For 12 crystals that contain thallium, the table gives the band gaps calculated with HSE06 in VASP. Before these calculations, all structures were relaxed with PBE. The column for mean atomic mass is derived from the formula alone.

| crystal | structure | band gap (eV) | mean atomic mass (u) |
|---|---|---|---|
| AlTlBi2O6 | P4/mmm | 0.000 | 74.5 |
| TlCuSe2 | I-42d | 0.000 | 106.5 |
| AlTlAsP | P3m1 | 0.215 | 84.3 |
| Sr2TlAsI2 | P-6m2 | 0.709 | 118.1 |
| Tl2SnAs2S6 | P-3 | 1.718 | 79.1 |
| Cs2TlBiBr6 | Fm-3m | 2.326 | 115.9 |
| InTlPb2I6 | Amm2 | 2.624 | 149.5 |
| NbTl3Se4 | I-43m | 2.868 | 127.7 |
| TlI | rock salt | 2.873 | 165.6 |
| TlPbI3 | Cmcm | 2.914 | 158.5 |
| InTl2CuCl6 | P-3m1 | 2.916 | 80.0 |
| Tl2SiF6 | Fm-3m | 6.331 | 61.2 |

Mean atomic mass shows no clear dependence on band gap here. For NbTl3Se4, band gap is 2.868 eV and mean atomic mass is 127.7 u. For InTl2CuCl6, band gap is nearly the same at 2.916 eV, while mean atomic mass is clearly different at 80.0 u. The 3 crystals that contain arsenic have a mean band gap of 0.881 eV, the others one of 2.539 eV.